## The mean nearest-neighbour distance, formation energy and density of crystals that contain arsenic

For 10 crystals that contain arsenic, we calculated the mean nearest-neighbour distance, formation energy and density with PET-OMat-S, using UPET. The results are collected in the table below. The mean atomic mass listed alongside is simply derived from each formula.

```
crystal           structure  mean nearest-neighbour distance (Å)  mean atomic mass (u)  formation energy (eV/atom)  density (g/cm³)
GaIn3AsN3              P3m1                               2.2138                    66                        0.10            6.234
Ag2As2Te2SeS3            Cm                               2.4635                    80                        0.02            4.679
GaIn2As2P                Cm                               2.4936                    80                       −0.26            5.012
Al3GaSb2AsP              Pm                               2.4947                    63                       −0.29            4.007
Al4SbAs3                 Cm                               2.5037                    57                       −0.38            3.756
AlGaIn2As4               Pm                               2.5365                    78                       −0.29            4.886
Ta4AsP3                  Cm                               2.5442                   111                       −0.82           11.339
AlIn4As3P2            I-4m2                               2.5718                    77                       −0.27            4.748
HfMoAs4                  Cm                               2.6244                    96                       −0.44            8.591
LiMgAs         half-Heusler                               2.6875                    35                       −0.75            2.950
```

Crystals with a higher formation energy tend to have a smaller mean nearest-neighbour distance, though not necessarily without exceptions. Compare AlIn4As3P2 and Al4SbAs3. AlIn4As3P2 has the higher formation energy, −0.27 eV/atom against −0.38 eV/atom, yet the mean nearest-neighbour distance of AlIn4As3P2, at 2.5718 Å, is larger than the 2.5037 Å of Al4SbAs3. Another case runs against the tendency as well. Although the formation energy of HfMoAs4 (−0.44 eV/atom) is higher than that of Ta4AsP3 (−0.82 eV/atom), the mean nearest-neighbour distance of HfMoAs4 is larger than that of Ta4AsP3, with 2.6244 Å against 2.5442 Å. Looking at the formation energy, the largest value belongs to GaIn3AsN3 (0.10 eV/atom) and the smallest to Ta4AsP3 (−0.82 eV/atom).